We run UPET with PET-OMAD-S on 15 crystals that contain arsenic and report their calculated density, minimum optical phonon frequency and maximum zone-centre phonon frequency without LO shift in the table. Unlike the other columns, the mean atomic mass depends only on the formula.

| crystal | structure | density (g/cm³) | mean atomic mass (u) | min. optical phonon at Γ (cm⁻¹) | max. phonon at Γ, no LO shift (cm⁻¹) |
|---|---|---|---|---|---|
| KMgAs | P4/nmm | 2.906 | 46.1 | 98.57 | 292.0 |
| MgGeAsP | R3m | 3.572 | 50.7 | 56.58 | 336.6 |
| Ga7As3P4 | Cm | 4.688 | 59.8 | 61.90 | 363.0 |
| Al2GaIn3As6 | P3m1 | 4.979 | 76.5 | 29.88 | 352.7 |
| MgSn5As4 | P-42m | 5.185 | 91.8 | -30.95 | 212.8 |
| AlGa2In3As6 | Cm | 5.225 | 80.0 | 40.45 | 337.6 |
| Ga5SbAs6 | Pmm2 | 5.240 | 76.7 | 35.38 | 265.0 |
| In6Sb3AsP2 | Pmm2 | 5.452 | 99.3 | 31.71 | 290.1 |
| GaIn5As6 | Pm | 5.538 | 91.1 | 38.02 | 233.3 |
| B3SbAs2 | I-4m2 | 5.628 | 50.7 | 122.26 | 684.2 |
| AlIn4As3N2 | R3m | 5.698 | 73.9 | 26.82 | 497.8 |
| GaIn3As2N2 | P-4m2 | 6.157 | 74.0 | 27.54 | 454.9 |
| AlIn4Sb4As | P4mm | 6.605 | 104.8 | -25.38 | 168.3 |
| Hg2AsI | R3m | 7.542 | 150.8 | 21.25 | 197.8 |
| ScTaCdAs | Pmmn | 8.593 | 103.3 | -62.71 | 282.5 |

Crystals with a higher mean atomic mass mostly have a lower maximum zone-centre phonon frequency without LO shift. One exception involves GaIn3As2N2 and KMgAs. The mean atomic mass of GaIn3As2N2 is higher (74.0 u against 46.1 u), but its maximum zone-centre phonon frequency without LO shift is higher (454.9 cm⁻¹ against 292.0 cm⁻¹). The comparison of AlIn4As3N2 with MgGeAsP gives a further exception. With 73.9 u against 50.7 u, AlIn4As3N2 has the higher mean atomic mass, while its maximum zone-centre phonon frequency without LO shift of 497.8 cm⁻¹ is higher than the 336.6 cm⁻¹ of MgGeAsP. In the table of phonon frequencies, a negative value represents an imaginary frequency. A structure with such a frequency is not stable in this form.